**Calculated bulk modulus, density of states near the Fermi level, shear modulus and elastic constant C44 of crystals of space group Pm-3m**

In the unnamed code, with HSE06, the bulk modulus, density of states near the Fermi level, shear modulus and elastic constant C44 were calculated for 11 crystals of space group Pm-3m, and the table reports the results.

```json
[
  {"crystal": "NbV3C4", "bulk modulus (GPa)": 334.81, "DOS within 0.2 eV of the Fermi level (states/eV per atom)": 0.4, "shear modulus (GPa)": 250.53, "C44 (GPa)": 231},
  {"crystal": "ZrV3C4", "bulk modulus (GPa)": 298.05, "DOS within 0.2 eV of the Fermi level (states/eV per atom)": 0.4, "shear modulus (GPa)": 211.57, "C44 (GPa)": 197},
  {"crystal": "HfTi3CN3", "bulk modulus (GPa)": 294.13, "DOS within 0.2 eV of the Fermi level (states/eV per atom)": 0.3, "shear modulus (GPa)": 198.32, "C44 (GPa)": 187},
  {"crystal": "Zr3HfCN3", "bulk modulus (GPa)": 269.53, "DOS within 0.2 eV of the Fermi level (states/eV per atom)": 0.2, "shear modulus (GPa)": 188.83, "C44 (GPa)": 170},
  {"crystal": "MgSc3O", "bulk modulus (GPa)": 90.90, "DOS within 0.2 eV of the Fermi level (states/eV per atom)": 0.4, "shear modulus (GPa)": 70.33, "C44 (GPa)": 84},
  {"crystal": "Y3CdN", "bulk modulus (GPa)": 87.29, "DOS within 0.2 eV of the Fermi level (states/eV per atom)": 0.3, "shear modulus (GPa)": 67.98, "C44 (GPa)": 73},
  {"crystal": "Y3GaO", "bulk modulus (GPa)": 89.39, "DOS within 0.2 eV of the Fermi level (states/eV per atom)": 0.5, "shear modulus (GPa)": 51.18, "C44 (GPa)": 49},
  {"crystal": "Y3MgN", "bulk modulus (GPa)": 76.47, "DOS within 0.2 eV of the Fermi level (states/eV per atom)": 0.9, "shear modulus (GPa)": 48.52, "C44 (GPa)": 62},
  {"crystal": "La3InO", "bulk modulus (GPa)": 70.78, "DOS within 0.2 eV of the Fermi level (states/eV per atom)": 0.4, "shear modulus (GPa)": 42.63, "C44 (GPa)": 42},
  {"crystal": "La3GaO", "bulk modulus (GPa)": 72.66, "DOS within 0.2 eV of the Fermi level (states/eV per atom)": 0.4, "shear modulus (GPa)": 42.27, "C44 (GPa)": 38},
  {"crystal": "Ba3GaO", "bulk modulus (GPa)": 34.08, "DOS within 0.2 eV of the Fermi level (states/eV per atom)": 0.9, "shear modulus (GPa)": 15.27, "C44 (GPa)": 17}
]
```

The highest bulk modulus in the table belongs to NbV3C4 (334.81 GPa), the lowest to Ba3GaO (34.08 GPa). Taken over the whole table, a higher shear modulus is mostly found together with a higher bulk modulus. The tendency does not hold for Y3GaO and Y3CdN. Of the two, Y3GaO has the higher bulk modulus (89.39 GPa against 87.29 GPa), while its shear modulus is lower: 51.18 GPa against 67.98 GPa. Averaged over the 4 crystals that contain carbon, the bulk modulus comes to 299.13 GPa. For the others the mean is 74.51 GPa.